### Maximum gap near the Fermi level and substitution energy across point defects in crystals that contain oxygen

This table covers 10 point defects in crystals that contain oxygen. It shows maximum gap near the Fermi level and substitution energy. These were computed with SG4, using VASP.

```
crystal   crystal structure                      defect  max. gap near the Fermi level (eV)  substitution energy (eV)
BaTiO3                 Amm2  Lu-doped, cell of 40 atoms                                 2.1                       0.3
PbTiO3                 P4mm  Si-doped, cell of 40 atoms                                 1.2                       0.4
Y2CN2O2            P6_3/mmc  Si-doped, cell of 42 atoms                                 2.0                       1.9
ZrSiO4             I4_1/amd  Ge-doped, cell of 36 atoms                                 4.7                       3.7
SrSnO3                 Imma  Ge-doped, cell of 30 atoms                                 1.7                       0.2
ZrGeO4               I4_1/a  Si-doped, cell of 24 atoms                                 4.0                      −2.9
SrSiO3     cubic perovskite  Ge-doped, cell of 40 atoms                                 2.3                       2.8
Sc2Si2O7               C2/m  Lu-doped, cell of 33 atoms                                 4.5                      −0.1
LiNbO3                  R3c   H-doped, cell of 70 atoms                                 3.3                       2.2
ZrO2                 P2_1/c  Ce-doped, cell of 24 atoms                                 2.1                       0.8
```

Ge-doped ZrSiO4 has the highest substitution energy, at 3.7 eV. Si-doped ZrGeO4 has the lowest, at −2.9 eV. Substitution energy does not tell us much about maximum gap near the Fermi level here. There is no clear pattern. Group the crystals. 3 of them contain silicon, with a mean substitution energy of 2.1 eV. The others give a mean of 0.4 eV.